This table collects calculated formation energy, volume per atom and minimum direct gap for 6 crystals that contain zirconium, obtained with PBEsol in VASP 6.6.1. The mean atomic mass in the table is not a calculated result but follows directly from the formula.

| crystal | structure | formation energy (eV/atom) | volume per atom (Å³) | minimum direct gap (eV) | mean atomic mass (u) |
|---|---|---|---|---|---|
| Zr3HfSe8 | Pm | −1.2954 | 22.54 | 0.502 | 90.33 |
| SrZrCO | P3m1 | −1.4499 | 18.60 | 1.572 | 51.71 |
| CaLi2ZrS4 | Pc | −1.6359 | 19.01 | 1.672 | 34.18 |
| Y2ZrPbO6 | I-42m | −2.7968 | 14.24 | 2.308 | 57.22 |
| PbZrO3 | Pnma | −2.5725 | 13.93 | 2.608 | 69.28 |
| ZrTiSnPb3O9 | Cm | −2.1622 | 13.56 | 2.831 | 68.23 |

Crystals with a larger minimum direct gap mostly have a smaller volume per atom. CaLi2ZrS4 and SrZrCO break the pattern. The minimum direct gap is 1.672 eV for CaLi2ZrS4 and 1.572 eV for SrZrCO, yet the volume per atom of CaLi2ZrS4, 19.01 Å³, is larger than the 18.60 Å³ of SrZrCO. Grouping the crystals shows that the 3 which contain lead reach a mean minimum direct gap of 2.582 eV, against 1.249 eV for the others.